Here are 9 crystals that contain oxygen with their net spin moments per atom. The values come from HSE06 calculations run in the unnamed code. The crystal structures were relaxed beforehand with a different method, PBEsol. The mean atomic mass doesn't come out of the calculations at all. It is fixed by the formula.

| crystal | structure | mean atomic mass (u) | net moment per atom (μB) |
|---|---|---|---|
| NiO | R-3m | 37 | 0.00 |
| GdSiO | R-3m | 67 | 0.00 |
| Ti3NbO8 | Cmmm | 30 | 0.08 |
| CeCu2BiSe2O2 | P4mm | 83 | 0.12 |
| NdCu2BiSe2O2 | P4mm | 84 | 0.38 |
| Nd2CuO4 | I4/mmm | 59 | 0.81 |
| Nd2NiO4 | I4/mmm | 59 | 0.86 |
| Nd2CoO4 | I4/mmm | 59 | 1.29 |
| Gd2CuO4 | I4/mmm | 63 | 2.14 |

The net spin moment per atom and the mean atomic mass don't appear to be related in any obvious way here.